# Point defects in crystals that contain aluminium: density of states near the Fermi level and distance to the site's neighbours

Listed here are 10 point defects in crystals that contain aluminium together with their density of states near the Fermi level and distance to the site's neighbours, each calculated with r2SCAN in VASP.

| crystal | crystal structure | defect | DOS within 0.4 eV of the Fermi level (states/eV per atom) | mean distance to neighbours (Å) |
|---|---|---|---|---|
| BaAl9Fe2 | P6/mmm | Co-doped, cell of 24 atoms | 0.486 | 2.453 |
| Al5InAs6 | P-3m1 | 5% Pb | 0.234 | 2.907 |
| Al5Ni2 | P6_3/mmc | Pt-doped, cell of 28 atoms | 0.316 | 2.537 |
| ScAl | CsCl type | In-doped, cell of 32 atoms | 0.468 | 2.971 |
| Al5CuMo2 | P4/mmm | 5% Hg | 0.169 | 2.796 |
| HfAl2 | P6_3/mmc | Ti-doped, cell of 36 atoms | 0.330 | 3.090 |
| V2AlC | P6_3/mmc | 12.5% Cl | 0.590 | 2.171 |
| TiNbAl6 | P4/mmm | Cd-doped, cell of 32 atoms | 0.346 | 2.871 |
| Al2Pt | antifluorite | 25% Zn | 0.341 | 2.585 |
| La3Al11 | Immm | 16.7% Hf | 0.373 | 3.341 |

The largest distance to the site's neighbours in the table belongs to La3Al11 with 16.7% Hf, at 3.341 Å. The smallest belongs to V2AlC with 12.5% Cl, at 2.171 Å. No clear relation between the density of states near the Fermi level and the distance to the site's neighbours is apparent in this table.